A survey of maximum zone-centre phonon frequency without LO shift and lattice parameter c in crystals of space group R-3

The following table gathers calculated values of the maximum zone-centre phonon frequency without LO shift and lattice parameter c for 6 crystals of space group R-3. All of them come from PBE+D3(BJ) calculations carried out in the unnamed code.

```
crystal	max. phonon at Γ, no LO shift (cm⁻¹)	c (Å)
CaAsTe3	241.4	21.230
SbI3	163.9	20.483
AlBiO3	705.8	19.039
RuBiO3	497.0	18.317
TiBiO3	655.8	16.083
Al2O3	730.1	13.438
```

- In this set, no crystal exceeds Al2O3 in maximum zone-centre phonon frequency without LO shift (730.1 cm⁻¹), and none falls below SbI3 (163.9 cm⁻¹).
- The lattice parameter c and the maximum zone-centre phonon frequency without LO shift broadly run against each other: where the lattice parameter c is larger, the maximum zone-centre phonon frequency without LO shift is usually lower.
- A counterexample is provided by CaAsTe3 and SbI3. With a lattice parameter c of 21.230 Å, CaAsTe3 lies above SbI3 at 20.483 Å, but its maximum zone-centre phonon frequency without LO shift, at 241.4 cm⁻¹, is higher than the 163.9 cm⁻¹ found for SbI3.
- The 3 crystals that contain bismuth have a mean maximum zone-centre phonon frequency without LO shift of 619.5 cm⁻¹, the others one of 378.5 cm⁻¹.